Calculated lattice parameter a, formation energy and bulk modulus of crystals of space group Im-3m that contain silver

For 6 crystals of space group Im-3m that contain silver, the lattice parameter a, formation energy and bulk modulus were calculated with PBEsol using Quantum ESPRESSO and are given below.

```
crystal	a (Å)	formation energy (eV/atom)	bulk modulus (GPa)
Mg4Tl3Ag	7.046	-0.08	46.13
YSc3Ag4	6.871	-0.30	87.15
Mg4TlAg3	6.710	-0.18	64.07
MgCd3Ag4	6.599	-0.13	93.65
Mg3CdAg4	6.574	-0.22	80.04
Sc4Cu3Ag	6.508	-0.26	98.56
```

A higher bulk modulus is in general accompanied by a smaller lattice parameter a. An exception is formed by YSc3Ag4 and Mg4TlAg3: YSc3Ag4 has the higher bulk modulus (87.15 GPa against 64.07 GPa), yet its lattice parameter a is larger (6.871 Å against 6.710 Å). The lattice parameter a ranges from 6.508 Å for Sc4Cu3Ag to 7.046 Å for Mg4Tl3Ag.